# Calculated elastic constant C33, elastic constant C44 and lattice parameter a for crystals of space group P3m1 that contain carbon

Listed below are 11 crystals of space group P3m1 that contain carbon together with their elastic constant C33, elastic constant C44 and lattice parameter a. The values come from PET-OMAD-S calculations performed in UPET.

```
crystal,C33 (GPa),C44 (GPa),a (Å)
HfWCN,641,138.19,2.967
ZrNbCN,510,121.73,3.116
Ti2WCN2,409,177.84,3.012
NbW2CN2,664,162.09,2.900
Ta2Nb2CN,383,60.01,3.095
Si4GeC5,497,143.72,3.109
TaVWC3,452,199.43,3.058
Zr2Ta2CN,328,58.13,3.162
TaSi2Ge2C,96,0.01,3.074
ZrTa2MoC2,372,47.61,3.112
NbSiGeC,236,50.32,3.676
```

The elastic constant C33 is highest for NbW2CN2 and lowest for TaSi2Ge2C, with values of 664 GPa and 96 GPa respectively. Taken as a whole, the entries with a higher elastic constant C33 also show a higher elastic constant C44 in most cases. One departure concerns HfWCN and Ti2WCN2. The elastic constant C33 is 641 GPa for HfWCN and 409 GPa for Ti2WCN2, while the elastic constant C44 is 138.19 GPa and 177.84 GPa respectively, so the elastic constant C44 of HfWCN is lower despite the higher elastic constant C33.